Calculated longitudinal speed of sound, minimum optical phonon frequency, maximum zone-centre phonon frequency without LO shift and mean nearest-neighbour distance for crystals with the half-Heusler structure that contain silicon

Below are the calculated longitudinal speed of sound, minimum optical phonon frequency, maximum zone-centre phonon frequency without LO shift and mean nearest-neighbour distance of 9 crystals with the half-Heusler structure that contain silicon. The calculations used PBEsol as implemented in Quantum ESPRESSO 7.5.

| crystal | longitudinal speed of sound (km/s) | min. optical phonon at Γ (cm⁻¹) | max. phonon at Γ, no LO shift (cm⁻¹) | mean nearest-neighbour distance (Å) |
|---|---|---|---|---|
| CoSiGe | 5.875 | 241.34 | 299.1 | 2.36 |
| BaSrSi | 3.402 | 97.16 | 167.4 | 3.34 |
| VCoSi | 7.779 | 307.69 | 373.2 | 2.32 |
| TiNiSi | 7.534 | 304.40 | 343.6 | 2.39 |
| VRuSi | 6.125 | 208.49 | 291.9 | 2.45 |
| RuWSi | 5.751 | 214.31 | 319.3 | 2.50 |
| HfNiSi | 5.576 | 244.03 | 307.1 | 2.48 |
| TaIrSi | 5.169 | 201.59 | 287.7 | 2.55 |
| HfPdSi | 5.054 | 200.38 | 270.4 | 2.60 |

There is a general tendency for a higher minimum optical phonon frequency to go with a higher maximum zone-centre phonon frequency without LO shift. A departure from this pattern is seen for CoSiGe and RuWSi. Their minimum optical phonon frequencies are 241.34 cm⁻¹ and 214.31 cm⁻¹, so CoSiGe has the higher minimum optical phonon frequency, but the maximum zone-centre phonon frequencies without LO shift are 299.1 cm⁻¹ and 319.3 cm⁻¹, so the maximum zone-centre phonon frequency without LO shift of CoSiGe is lower. In minimum optical phonon frequency, the table spans from BaSrSi, at 97.16 cm⁻¹, up to VCoSi, at 307.69 cm⁻¹.